**Table of formation energy, lattice parameter a and elastic constant C44 for crystals with the cubic perovskite structure**

The table below gives the formation energy, lattice parameter a and elastic constant C44 of 13 crystals with the cubic perovskite structure, which I calculated with SevenNet-l3i5 in SevenNet. I did not calculate the mean atomic mass. It follows from the chemical formula.

```
crystal  formation energy (eV/atom)  a (Å)  C44 (GPa)  mean atomic mass (u)
BaSnO3                        -2.18  4.188         90                    61
HfGeO3                        -2.13  4.089         43                    60
RbPbBr3                       -1.34  5.985          3                   106
TiGeO3                        -1.93  3.881         67                    34
CsHgF3                        -2.04  4.667         13                    78
SrRuS3                        -0.55  4.769         17                    57
RbPbI3                        -1.06  6.358          3                   135
ZrGeO3                        -1.93  4.143         32                    42
AlInO3                        -1.85  3.716         92                    38
BaSiO3                        -2.43  3.838        196                    43
NaMgF3                        -3.24  3.953         36                    21
CaFeH3                        -0.30  3.523         35                    20
RbSnF3                        -2.49  4.739         11                    52
```

On the whole, the elastic constant C44 falls as the lattice parameter a rises, though not for every pair. BaSnO3 goes against this. Its lattice parameter a is larger than that of CaFeH3 (4.188 Å against 3.523 Å), yet its elastic constant C44 is higher (90 GPa against 35 GPa).